Computed band gaps for crystals that contain oxygen

Below are 8 crystals that contain oxygen with their band gaps, calculated with r2SCAN using GPAW 26.7.0. Before the calculations, each structure was relaxed with PBE. Unlike the other columns, the mean atomic mass needs no calculation. The formula gives it.

```json
[
  {"crystal": "Si3SnO8", "structure": "Immm", "band gap (eV)": 4.1, "mean atomic mass (u)": 27.6},
  {"crystal": "GeO2", "structure": "P4_12_12", "band gap (eV)": 3.9, "mean atomic mass (u)": 34.9},
  {"crystal": "ZrHfPb2O6", "structure": "R3m", "band gap (eV)": 3.5, "mean atomic mass (u)": 78.0},
  {"crystal": "La3NbO7", "structure": "Cmcm", "band gap (eV)": 3.3, "mean atomic mass (u)": 56.5},
  {"crystal": "ZrHfTi2O8", "structure": "P2", "band gap (eV)": 3.2, "mean atomic mass (u)": 41.1},
  {"crystal": "TiO2", "structure": "I4_1/amd", "band gap (eV)": 2.5, "mean atomic mass (u)": 26.6},
  {"crystal": "Ga3InO6", "structure": "R3", "band gap (eV)": 2.4, "mean atomic mass (u)": 42.0},
  {"crystal": "NaNbO3", "structure": "cubic perovskite", "band gap (eV)": 2.0, "mean atomic mass (u)": 32.8}
]
```

In this set, the band gap and the mean atomic mass seem to vary independently of each other. The range of band gap runs from 2.0 eV for NaNbO3 up to 4.1 eV for Si3SnO8.